A table of volume per atom, bulk modulus and transverse speed of sound for crystals that contain phosphorus

The table below lists the volume per atom, bulk modulus and transverse speed of sound of 9 crystals that contain phosphorus. All values were calculated with PBE using VASP 6.6.1.

| crystal | volume per atom (Å³) | bulk modulus (GPa) | transverse speed of sound (km/s) |
|---|---|---|---|
| AlInSbP (Pm) | 28.025 | 53 | 2.56 |
| Al4Sb2AsP (Cm) | 25.895 | 60 | 3.08 |
| La2PN (P4/mmm) | 23.533 | 86 | 3.07 |
| Al4InAs2P3 (R3m) | 22.966 | 71 | 3.45 |
| Al5InP6 (P31m) | 21.660 | 79 | 3.93 |
| Al5As2PN2 (R3m) | 17.378 | 91 | 2.86 |
| TaNbAsP (Pc) | 16.797 | 182 | 3.37 |
| Ru2P (antifluorite) | 14.199 | 245 | 2.40 |
| Co2P (antifluorite) | 11.409 | 222 | 3.88 |

Of all the crystals listed, AlInSbP has the largest volume per atom, at 28.025 Å³. The smallest volume per atom belongs to Co2P, at 11.409 Å³. There is a tendency in the table for the volume per atom to be smaller where the bulk modulus is higher. The tendency is not without exceptions. Compare La2PN with Al4InAs2P3: the bulk modulus of La2PN, 86 GPa, is higher than the 71 GPa of Al4InAs2P3, and yet the volume per atom of La2PN, 23.533 Å³, is larger than that of Al4InAs2P3, 22.966 Å³. The mean volume per atom is 23.185 Å³ for the 5 crystals that contain aluminium, and 16.485 Å³ for those that do not.